For 8 films with (001) faces we collect here the mean nearest-neighbour distance, electron affinity and band gap, obtained from calculations with PBEsol in Quantum ESPRESSO.

| crystal | crystal structure | film | mean nearest-neighbour distance (Å) | electron affinity (eV) | band gap (eV) |
|---|---|---|---|---|---|
| YTaO4(001) | P2_1 | 15.9 Å | 2.026 | 1.028 | 2.57 |
| AlN(001) | rock salt | 18.2 Å | 2.016 | 1.371 | 3.43 |
| MgO(001) | rock salt | 12.6 Å | 2.102 | 1.582 | 3.69 |
| YCrO3(001) | Pnma | 7.8 Å | 1.987 | 3.550 | 0.30 |
| TiGeO4(001) | I4_1/a | 5.1 Å | 1.814 | 4.626 | 2.87 |
| Al4GeO8(001) | C2/m | 7.6 Å | 1.787 | 4.794 | 1.87 |
| Ti3SO5(001) | – | 14 Å, S at the surface | 1.871 | 5.238 | 1.95 |
| NiWO4(001) | P2/c | 7.4 Å | 1.841 | 5.980 | 0.28 |

In this set, no crystal exceeds NiWO4(001) in electron affinity (5.980 eV), and none falls below YTaO4(001) (1.028 eV). As a rule, crystals with a larger electron affinity tend to have a smaller mean nearest-neighbour distance, though the tendency is not strict. Compare Ti3SO5(001) with TiGeO4(001). Although Ti3SO5(001) has the larger electron affinity (5.238 eV versus 4.626 eV), its mean nearest-neighbour distance of 1.871 Å is larger than that of TiGeO4(001), which is 1.814 Å.